## Overview of formation energy, density and volume per atom in crystals that contain lanthanum

For 10 crystals that contain lanthanum, the table gives the formation energy, density and volume per atom calculated with PET-OMAD-S in UPET. The column for mean atomic mass is derived from the formula alone.

```json
[
  {"crystal": "LaSc6InN8", "structure": "C2/m", "mean atomic mass (u)": 39.7, "formation energy (eV/atom)": -1.55, "density (g/cm³)": 5.39, "volume per atom (Å³)": 12.244},
  {"crystal": "La4Sb3P", "structure": "Pm-3m", "mean atomic mass (u)": 119.0, "formation energy (eV/atom)": -1.09, "density (g/cm³)": 6.11, "volume per atom (Å³)": 32.317},
  {"crystal": "LaIr2Si2", "structure": "I4/mmm", "mean atomic mass (u)": 115.9, "formation energy (eV/atom)": -1.08, "density (g/cm³)": 11.16, "volume per atom (Å³)": 17.250},
  {"crystal": "La2AlPtSi2", "structure": "Imm2", "mean atomic mass (u)": 92.7, "formation energy (eV/atom)": -0.91, "density (g/cm³)": 7.01, "volume per atom (Å³)": 21.957},
  {"crystal": "Ba3LaAs2", "structure": "Immm", "mean atomic mass (u)": 116.8, "formation energy (eV/atom)": -0.85, "density (g/cm³)": 5.69, "volume per atom (Å³)": 34.079},
  {"crystal": "CaLaCu4Ge4", "structure": "C2/m", "mean atomic mass (u)": 72.4, "formation energy (eV/atom)": -0.50, "density (g/cm³)": 6.97, "volume per atom (Å³)": 17.252},
  {"crystal": "LaIn2N3", "structure": "P-3m1", "mean atomic mass (u)": 68.4, "formation energy (eV/atom)": -0.29, "density (g/cm³)": 8.00, "volume per atom (Å³)": 14.206},
  {"crystal": "LaCd4", "structure": "I4/mmm", "mean atomic mass (u)": 117.7, "formation energy (eV/atom)": -0.21, "density (g/cm³)": 7.85, "volume per atom (Å³)": 24.898},
  {"crystal": "La6MgAl", "structure": "P4/mmm", "mean atomic mass (u)": 110.6, "formation energy (eV/atom)": -0.19, "density (g/cm³)": 6.03, "volume per atom (Å³)": 30.477},
  {"crystal": "LaH3", "structure": "Fm-3m", "mean atomic mass (u)": 35.5, "formation energy (eV/atom)": -0.15, "density (g/cm³)": 5.64, "volume per atom (Å³)": 10.439}
]
```

As a rule, a higher mean atomic mass goes with a larger volume per atom in this table, though not in every case. Against the tendency, LaIr2Si2 has a higher mean atomic mass than La2AlPtSi2 (115.9 u against 92.7 u) and still a volume per atom that is smaller, 17.250 Å³ against 21.957 Å³. Of all entries, Ba3LaAs2 has the largest volume per atom, at 34.079 Å³, and LaH3 the smallest, at 10.439 Å³. Close in mean atomic mass (115.9 u and 116.8 u), LaIr2Si2 and Ba3LaAs2 are clearly apart in volume per atom (17.250 Å³ and 34.079 Å³).